This table holds the ionisation energy, electron affinity and band gap for 9 films that contain arsenic. None of it is measured: the numbers were computed with revPBE, using SIESTA. We did not relax the structures again here. They come from an earlier relaxation with PBEsol.

| crystal | crystal structure | film | ionisation energy (eV) | electron affinity (eV) | band gap (eV) |
|---|---|---|---|---|---|
| NaLiAsPN4(100) | I-4 | 12.4 Å | 4.199 | 3.01 | 1.19 |
| MgSnAs2(11-20) | R3m | 4.3 Å | 5.280 | 3.92 | 1.36 |
| In2AsN(11-20) | P3m1 | 7.7 Å | 4.693 | 4.20 | 0.49 |
| Al2GaIn3As3P3(010) | Cm | 6.1 Å | 5.050 | 4.53 | 0.52 |
| Ga3SbAs2(010) | Imm2 | 18.5 Å | 4.345 | 3.65 | 0.69 |
| InAs(110) | zinc blende | 17.2 Å | 4.696 | 4.07 | 0.63 |
| Tl3AsSe3(11-20) | R3m | 14.6 Å | 4.383 | 3.41 | 0.97 |
| AlAs(10-10) | wurtzite | 10.4 Å | 5.180 | 3.55 | 1.63 |
| AlGaInAs3(010) | Cm | 6.2 Å | 4.928 | 4.54 | 0.39 |

The electron affinity and the band gap mostly move in opposite directions here, with a few crystals out of step. An exception to watch for is MgSnAs2(11-20). Its electron affinity of 3.92 eV is above the 3.41 eV of Tl3AsSe3(11-20), and still its band gap (1.36 eV) is larger than that of Tl3AsSe3(11-20) (0.97 eV). If we take only the 4 crystals that contain indium, the band gap averages 0.51 eV. Over the remaining crystals it averages 1.17 eV.